**Calculated densities of states near the Fermi level of crystals that contain aluminium**

This table covers 10 crystals that contain aluminium. The columns give densities of states near the Fermi level, calculated with r2SCAN in VASP. These calculations start from structures relaxed with another method, PBEsol. Unlike the other values, the mean atomic mass is fixed by the formula.

| crystal | structure | mean atomic mass (u) | DOS within 0.2 eV of the Fermi level (states/eV per atom) |
|---|---|---|---|
| Al2CuPt | P2/m | 78 | 0.30 |
| BaAlAgH6 | F-43m | 31 | 0.03 |
| TiNbAl5Mo | P4/mmm | 46 | 0.51 |
| AlCuAg | P3m1 | 66 | 0.28 |
| Ti5Al2C3 | R-3m | 33 | 0.31 |
| AlGaO3 | cubic perovskite | 29 | 0.37 |
| Li2AlGa2As | P3m1 | 43 | 0.18 |
| Al2CoAg | P4/mmm | 55 | 0.23 |
| NaAlSi | P4/nmm | 26 | 0.09 |
| Al5Ni2 | C2/m | 36 | 0.33 |

TiNbAl5Mo has the highest density of states near the Fermi level in the table, 0.51 states/eV per atom. The lowest density of states near the Fermi level belongs to BaAlAgH6, with 0.03 states/eV per atom. No clear link between the mean atomic mass and the density of states near the Fermi level appears here. Of the crystals in the table, 3 contain silver. Mean density of states near the Fermi level of this group: 0.18 states/eV per atom. Mean density of states near the Fermi level of the others: 0.30 states/eV per atom.